Calculations with GPAW 26.7.0 at the HSE06@PBE level supply the minimum direct gap and ionisation energy of the 19 films with (100) faces assembled in the table. Structural relaxation preceded the calculations and was performed with PBEsol.

\begin{tabular}{lrrrr}
\hline
crystal & crystal structure & film & minimum direct gap (eV) & ionisation energy (eV) \\
\hline
SiO2(100) & P4\_32\_12 & 7.6 Å & 7.57 & 9.39 \\
Al2O3(100) & – & 12 Å, Al at the surface & 6.36 & 8.28 \\
BaSrH2Cl2(100) & – & 9 Å, Sr at the surface & 5.22 & 6.34 \\
RbGeCl3(100) & P2\_1/m & 16.4 Å & 4.72 & 6.46 \\
YNbO4(100) & P2\_1 & 5.1 Å & 4.66 & 7.93 \\
NbNO(100) & I4\_1md & 3.9 Å & 3.37 & 7.52 \\
Ag3PS4(100) & Pmn2\_1 & 7.5 Å & 3.30 & 6.48 \\
MgCd2Se3(100) & I-4m2 & 6.4 Å & 2.60 & 6.29 \\
Al2InP3(100) & I-4m2 & 7.9 Å & 2.49 & 5.95 \\
Zn6Te5Se(100) & C2 & 6.4 Å & 2.31 & 5.83 \\
Zn2CdTe3(100) & I-4m2 & 11.0 Å & 2.30 & 5.59 \\
NaLiAl2Se4(100) & C222\_1 & 9.1 Å & 2.12 & 5.28 \\
Cd2HgSe2S(100) & Imm2 & 6.4 Å & 2.00 & 6.11 \\
AgAuS(100) & Cmcm & 8.9 Å & 1.83 & 6.01 \\
BaCdPF(100) & P4/nmm & 8.6 Å & 1.82 & 4.11 \\
GaInP2(100) & Pmn2\_1 & 10.0 Å & 1.68 & 5.67 \\
Al2GaAs2P(100) & Imm2 & 5.9 Å & 1.25 & 5.73 \\
Al3Ga2Sb5(100) & C2 & 19.4 Å & 0.98 & 4.83 \\
In2PBr(100) & Pmn2\_1 & 6.2 Å & 0.65 & 4.93 \\
\hline
\end{tabular}

In most of these crystals a higher ionisation energy is matched by a larger minimum direct gap, although this holds as a tendency rather than a rule. A counterexample is provided by NbNO(100), whose ionisation energy is higher than that of BaSrH2Cl2(100) (7.52 eV against 6.34 eV) while its minimum direct gap is smaller (3.37 eV against 5.22 eV). The largest minimum direct gap in the set belongs to SiO2(100) (7.57 eV), and the smallest to In2PBr(100) (0.65 eV). For the 4 crystals that contain oxygen, the mean minimum direct gap comes to 5.49 eV, and for the remaining crystals to 2.35 eV.